### Computed minimum direct gap, refractive index and mean nearest-neighbour distance of selected crystals of space group P-6m2

For 15 crystals of space group P-6m2, the minimum direct gap, refractive index and mean nearest-neighbour distance were calculated with PBEsol using VASP, and the results are given below.

```
crystal,minimum direct gap (eV),long-wavelength refractive index,mean nearest-neighbour distance (Å)
Sc5AlN6,1.372,2.735,2.10
HfSiO4,4.886,1.499,1.70
Cs3BrCl2,4.459,1.607,3.48
Sc3GaN4,1.348,2.758,2.10
Y2ScAlO6,3.096,2.021,2.01
Mg2ScSe3F,1.500,2.808,2.55
Al2CO,1.788,2.301,1.99
SnSiO4,2.777,1.504,1.69
Li2Be2SbAs,1.379,3.732,2.49
YGaIn2O6,1.632,2.168,2.08
Tl3IBr2,1.607,2.365,3.31
NaSrCO3F,3.556,1.520,1.81
KCaCO3F,4.389,1.569,1.77
NaCdCO3F,2.099,1.651,1.73
La2LuScO6,3.343,2.085,2.17
```

The refractive index of Li2Be2SbAs, 3.732, is the highest value in the table, and that of HfSiO4, 1.499, is the lowest. Crystals with a larger minimum direct gap mostly have a lower refractive index. Compared with SnSiO4, Cs3BrCl2 has a larger minimum direct gap (4.459 eV against 2.777 eV) but a higher refractive index (1.607 against 1.504), which runs against the trend. Mg2ScSe3F and Sc5AlN6 form another exception: Mg2ScSe3F has the larger minimum direct gap (1.500 eV against 1.372 eV), but its refractive index of 2.808 is higher than the 2.735 of Sc5AlN6. Grouping the crystals shows that the 9 which contain oxygen reach a mean refractive index of 1.813, against 2.667 for the others.